Comparing volume per atom and effective hole mass among crystals of space group Amm2 that contain oxygen

Below, 13 crystals of space group Amm2 that contain oxygen are compared by their volume per atom and effective hole mass, each calculated with PBE as implemented in the unnamed plane-wave code.

| crystal | volume per atom (Å³) | hole mass (mₑ) |
|---|---|---|
| LiYZr2O6 | 14.205 | 1.79 |
| Hf2SnPbO6 | 14.695 | 0.63 |
| NaLuTi2O6 | 11.857 | 1.58 |
| CsLaZrHfO6 | 14.849 | 1.48 |
| NaZr2BiO6 | 14.663 | 1.89 |
| CsLaZr2O6 | 14.973 | 1.44 |
| RbLuTi2O6 | 12.550 | 1.64 |
| NaYZr2O6 | 14.263 | 1.75 |
| KYZr2O6 | 14.421 | 1.71 |
| Sc3BiSe2O4 | 16.206 | 0.73 |
| MgZnSi4O10 | 9.836 | 3.34 |
| SrPbBi4O8 | 17.248 | 1.03 |
| CaTi2PbSeO5 | 15.948 | 0.58 |

The volume per atom and the effective hole mass tend to run counter to each other, with a larger volume per atom generally accompanied by a smaller effective hole mass. Still, there are departures from the trend, such as NaZr2BiO6 and NaLuTi2O6. Here NaZr2BiO6 has the larger volume per atom, at 14.663 Å³ against 11.857 Å³, while its effective hole mass is larger, at 1.89 mₑ against 1.58 mₑ.